The table lists the transverse speed of sound, minimum direct gap and shear modulus of 10 crystals of space group P2_1, calculated with PBEsol in the unnamed code.

| crystal | transverse speed of sound (km/s) | minimum direct gap (eV) | shear modulus (GPa) |
|---|---|---|---|
| ScNbO4 | 4.23 | 2.7 | 92.8 |
| ScTaO4 | 3.65 | 3.2 | 99.5 |
| ZnH4SN2 | 2.52 | 3.1 | 17.0 |
| SiGeN2O | 4.47 | 3.8 | 74.5 |
| LuTaO4 | 3.01 | 3.3 | 92.0 |
| YNbO4 | 3.70 | 2.9 | 78.9 |
| LuNbO4 | 3.25 | 2.8 | 84.6 |
| ZnH4SeN2 | 2.02 | 2.4 | 13.6 |
| Ru2SiGe | 3.27 | 0.3 | 99.8 |
| SiGe | 3.49 | 0.8 | 53.8 |

The largest minimum direct gap in the table belongs to SiGeN2O (3.8 eV), the smallest minimum direct gap to Ru2SiGe (0.3 eV). A comparison of the transverse speed of sound and minimum direct gap columns reveals no consistent trend. The mean minimum direct gap is 3.1 eV for the 6 crystals that contain oxygen and 1.6 eV for all other crystals in the table. A similar transverse speed of sound does not imply a similar minimum direct gap: LuNbO4 and Ru2SiGe agree closely in transverse speed of sound (3.25 km/s and 3.27 km/s), yet their minimum direct gaps are 2.8 eV and 0.3 eV.